This table summarises the mean nearest-neighbour distance, maximum zone-centre phonon frequency without LO shift and Fermi velocity of 8 crystals that contain aluminium. Each value comes from a vdW-DF-cx calculation run in VASP 6.6.1.

```
crystal            mean nearest-neighbour distance (Å)  max. phonon at Γ, no LO shift (cm⁻¹)  mean Fermi velocity (×10⁵ m/s)
AlNi (CsCl type)                                  2.49                                 299.9                            7.10
AlCo (CsCl type)                                  2.45                                 338.5                            3.18
AlFe (CsCl type)                                  2.47                                 356.6                            3.18
AlGaRu2 (P4/mmm)                                  2.59                                 327.2                            4.49
AlGaNi2 (Heusler)                                 2.49                                 309.6                            7.30
AlRu (CsCl type)                                  2.58                                 320.9                            5.64
MnAl (CsCl type)                                  2.53                                 344.1                            2.64
AlGaIr2 (P4/mmm)                                  2.61                                 370.0                            3.39
```

Of the crystals listed, AlGaIr2 has the largest mean nearest-neighbour distance (2.61 Å) and AlCo the smallest (2.45 Å). Within this set, knowing the mean nearest-neighbour distance of a crystal says little about its maximum zone-centre phonon frequency without LO shift.